# Table of formation energy and lattice parameter a for crystals of space group P2 that contain oxygen

Calculated formation energy and lattice parameter a are given here for 13 crystals of space group P2 that contain oxygen. The method is MACE-MPA-0+D3(BJ), and the program is MACE 0.3.16. Mean atomic masses come from the chemical formula alone.

```
crystal      formation energy (eV/atom)  mean atomic mass (u)  a (Å)
LuScTa2O8                        -3.463                  59.2  4.899
HfSiO4                           -3.209                  45.1  5.845
ZrHfSi2O8                        -3.131                  37.8  5.276
HfTiSi2O8                        -3.096                  34.2  5.195
Zr2TiSi3O12                      -3.082                  28.1  5.522
Y2TaSbO8                         -3.056                  50.7  5.143
HfSi2SnO8                        -2.708                  40.1  5.313
HfSiSnO6                         -2.589                  46.8  5.532
TaNbIn2O8                        -2.475                  52.6  4.889
SiGeO4                           -2.405                  27.5  5.545
SnSiO4                           -2.265                  35.1  5.742
SiGeCO6                          -1.839                  23.2  4.857
Hg4TeSO8                         -0.920                  77.9  6.350
```

In this table the formation energy and the lattice parameter a show no clear relation. The 3 crystals that contain tantalum have a mean lattice parameter a of 4.977 Å. For the others the mean is 5.518 Å. The lattice parameter a is largest for Hg4TeSO8 (6.350 Å). It is smallest for SiGeCO6 (4.857 Å).